Here 20 films with (11-20) faces that contain tungsten are set side by side by their mean nearest-neighbour distance, work function and density of states near the Fermi level. Every value was computed with PBEsol using the unnamed plane-wave code.

```
crystal             crystal structure                    film  mean nearest-neighbour distance (Å)  work function (eV)  DOS within 0.2 eV of the Fermi level (states/eV per atom)
WMoSi2C4(11-20)                  P3m1                   6.2 Å                               1.8731               4.845                                                      0.327
Zr3NbW2C6(11-20)                    –  9 Å, Nb at the surface                               2.1547               3.545                                                      0.513
Hf2Ti3W5C10(11-20)                  –  8 Å, Hf at the surface                               2.0861               4.096                                                      0.478
TiAl2W3C2(11-20)                 P3m1                   7.5 Å                               2.2085               4.061                                                      0.615
Ta2W2CN3(11-20)                  P3m1                   4.4 Å                               2.0784               4.316                                                      0.720
NbWSi2C4(11-20)                  P3m1                   4.7 Å                               1.8904               4.431                                                      0.263
Zr2Ti3W5C10(11-20)                  –  8 Å, Zr at the surface                               2.0839               3.959                                                      0.470
W2SiGe(11-20)                   P-6m2                   7.8 Å                               2.4881               4.632                                                      0.708
Zr3TaW2C6(11-20)                    –  9 Å, Ta at the surface                               2.1530               3.703                                                      0.497
TiW2CN2(11-20)                  P-6m2                   5.7 Å                               2.0485               4.378                                                      0.687
TaWMoP3(11-20)                   P3m1                   9.7 Å                               2.4192               4.471                                                      0.674
ZrWC2(11-20)                    P-6m2                   7.6 Å                               2.1094               3.447                                                      0.516
TiWC2(11-20)                     R-3m                   6.1 Å                               2.0528               4.278                                                      0.438
RuW(11-20)                       R-3m                   5.5 Å                               2.5911               4.477                                                      1.142
WMoC(11-20)                      P3m1                   4.5 Å                               2.0490               4.166                                                      0.929
WN(11-20)                     WC type                   8.5 Å                               2.1202               4.541                                                      0.534
TiWPC(11-20)                      R3m                   9.4 Å                               2.1677               4.390                                                      0.638
CoW(11-20)                    WC type                   5.4 Å                               2.4463               4.331                                                      1.109
NbWCN(11-20)                     P3m1                   4.4 Å                               2.0695               4.189                                                      0.805
W2SiC(11-20)                    P-6m2                   8.9 Å                               2.2059               4.530                                                      0.410
```

No consistent relation between the work function and the mean nearest-neighbour distance emerges from these values. Of all the crystals listed, WMoSi2C4(11-20) has the largest work function, namely 4.845 eV, and ZrWC2(11-20) the smallest, namely 3.447 eV. Taken as a group, the 4 crystals that contain zirconium reach an average work function of 3.663 eV, whereas the rest average 4.383 eV. NbWSi2C4(11-20) and TaWMoP3(11-20) are almost identical in work function, at 4.431 eV and 4.471 eV, yet their mean nearest-neighbour distance differs clearly: 1.8904 Å against 2.4192 Å.